### Calculated change in volume per atom and substitution energy of gallium-doped crystals

For 9 gallium-doped crystals, the change in volume per atom and substitution energy were calculated with PET-OMat-S in UPET, and the results are collected in the following table.

```
crystal    crystal structure                      defect  change in volume (%)  substitution energy (eV)
Al2O3                   R-3c  Ga-doped, cell of 40 atoms                 0.941                      3.17
ZnO              zinc blende  Ga-doped, cell of 32 atoms                 0.781                     -0.19
Al2SbAs                 C222  Ga-doped, cell of 24 atoms                 0.050                      0.16
LaTi2TaO8              I-4m2  Ga-doped, cell of 36 atoms                -0.161                      4.96
HgS              zinc blende  Ga-doped, cell of 54 atoms                -0.763                     -1.36
Si8GeSn                  R3m  Ga-doped, cell of 40 atoms                -1.174                     -0.40
AlInAs2                P-4m2  Ga-doped, cell of 32 atoms                -1.343                     -0.20
ZrNi4Sn                F-43m  Ga-doped, cell of 24 atoms                -1.417                     -0.28
PbO2                    Pbcn  Ga-doped, cell of 24 atoms                -3.504                     -0.52
```

The substitution energy and the change in volume per atom are broadly related in the same sense, a higher substitution energy usually going with a larger change in volume per atom. The tendency does not hold for Ga-doped ZrNi4Sn and Ga-doped HgS. Here Ga-doped ZrNi4Sn has the higher substitution energy (-0.28 eV, against -1.36 eV for Ga-doped HgS), but its change in volume per atom, -1.417 %, is smaller than the -0.763 % found for Ga-doped HgS. The values of the change in volume per atom extend from -3.504 %, obtained for Ga-doped PbO2, up to 0.941 %, obtained for Ga-doped Al2O3. The defect energies refer to neutral defects, with atoms exchanged with the pure elements.